# Films with (110) faces: mean nearest-neighbour distance, band gap and electron affinity

Here are 13 films with (110) faces, and for each one we've got the mean nearest-neighbour distance, band gap and electron affinity, computed with PBE using GPAW.

| crystal | crystal structure | film | mean nearest-neighbour distance (Å) | band gap (eV) | electron affinity (eV) |
|---|---|---|---|---|---|
| KCl(110) | – | 9 Å, K at the surface | 3.0786 | 4.3 | 1.500 |
| NaC(110) | I4_1/acd | 9.6 Å | 1.8999 | 3.4 | 1.525 |
| RbNaICl(110) | P4mm | 6.5 Å | 2.9203 | 4.1 | 1.856 |
| ScAlN2(110) | P4/mmm | 6.5 Å | 2.0795 | 1.2 | 2.429 |
| SrC2(110) | I4/mmm | 11.6 Å | 1.7660 | 1.7 | 2.890 |
| InP(110) | zinc blende | 4.2 Å | 2.5072 | 1.8 | 3.578 |
| AlCuTe2(110) | I-42d | 4.3 Å | 2.5584 | 1.9 | 3.621 |
| AlN(110) | rock salt | 7.2 Å | 1.9697 | 0.7 | 3.818 |
| CdSe(110) | zinc blende | 6.6 Å | 2.6261 | 1.4 | 4.212 |
| InCuSe2(110) | I-42d | 6.2 Å | 2.4398 | 0.8 | 4.350 |
| CdS(110) | zinc blende | 10.5 Å | 2.5146 | 1.5 | 4.415 |
| CdPdO2(110) | Pmna | 5.3 Å | 2.0345 | 0.7 | 4.418 |
| AlP(110) | zinc blende | 5.8 Å | 2.3562 | 0.4 | 5.142 |

Band gap and electron affinity mostly pull in opposite directions in this table. It doesn't hold for AlCuTe2(110) compared with ScAlN2(110). Its band gap is larger (1.9 eV against 1.2 eV), yet its electron affinity, at 3.621 eV, is larger than that of ScAlN2(110), at 2.429 eV. CdS(110) and AlN(110) don't follow it either: CdS(110) has the larger band gap, 1.5 eV to 0.7 eV for AlN(110), but an electron affinity of 4.415 eV, which is larger than the 3.818 eV of AlN(110). Averaged over the 3 crystals that contain cadmium, electron affinity comes to 4.348 eV. For all the others it's 3.071 eV. The largest electron affinity in the table belongs to AlP(110), at 5.142 eV, and the smallest to KCl(110), at 1.500 eV.